### Density of states near the Fermi level and mean nearest-neighbour distance of single layers that contain sulfur

For 12 single layers that contain sulfur, the density of states near the Fermi level and mean nearest-neighbour distance were calculated with PBE. The calculations were run in CP2K, and the results are collected in the table below.

```json
[
  {"crystal": "Ti3SeS5", "DOS within 0.2 eV of the Fermi level (states/eV per atom)": 0.138, "mean nearest-neighbour distance (Å)": 2.44},
  {"crystal": "Ti2TeSe2S", "DOS within 0.2 eV of the Fermi level (states/eV per atom)": 0.300, "mean nearest-neighbour distance (Å)": 2.53},
  {"crystal": "NbTeS", "DOS within 0.2 eV of the Fermi level (states/eV per atom)": 1.153, "mean nearest-neighbour distance (Å)": 2.60},
  {"crystal": "NbSnS4", "DOS within 0.2 eV of the Fermi level (states/eV per atom)": 0.467, "mean nearest-neighbour distance (Å)": 2.51},
  {"crystal": "TiSnSe3S", "DOS within 0.2 eV of the Fermi level (states/eV per atom)": 0.201, "mean nearest-neighbour distance (Å)": 2.55},
  {"crystal": "Re2SeS3", "DOS within 0.2 eV of the Fermi level (states/eV per atom)": 0.282, "mean nearest-neighbour distance (Å)": 2.42},
  {"crystal": "VWS4", "DOS within 0.2 eV of the Fermi level (states/eV per atom)": 0.477, "mean nearest-neighbour distance (Å)": 2.37},
  {"crystal": "TiReSeS3", "DOS within 0.2 eV of the Fermi level (states/eV per atom)": 0.309, "mean nearest-neighbour distance (Å)": 2.41},
  {"crystal": "FeS", "DOS within 0.2 eV of the Fermi level (states/eV per atom)": 0.500, "mean nearest-neighbour distance (Å)": 2.18},
  {"crystal": "Ta2Se3S", "DOS within 0.2 eV of the Fermi level (states/eV per atom)": 0.694, "mean nearest-neighbour distance (Å)": 2.53},
  {"crystal": "Ti2SnTeSe3S2", "DOS within 0.2 eV of the Fermi level (states/eV per atom)": 0.288, "mean nearest-neighbour distance (Å)": 2.54},
  {"crystal": "WSnSe2S2", "DOS within 0.2 eV of the Fermi level (states/eV per atom)": 0.259, "mean nearest-neighbour distance (Å)": 2.50}
]
```

In this table, the mean nearest-neighbour distance and the density of states near the Fermi level show no clear relation. The mean nearest-neighbour distance ranges from 2.18 Å for FeS to 2.60 Å for NbTeS.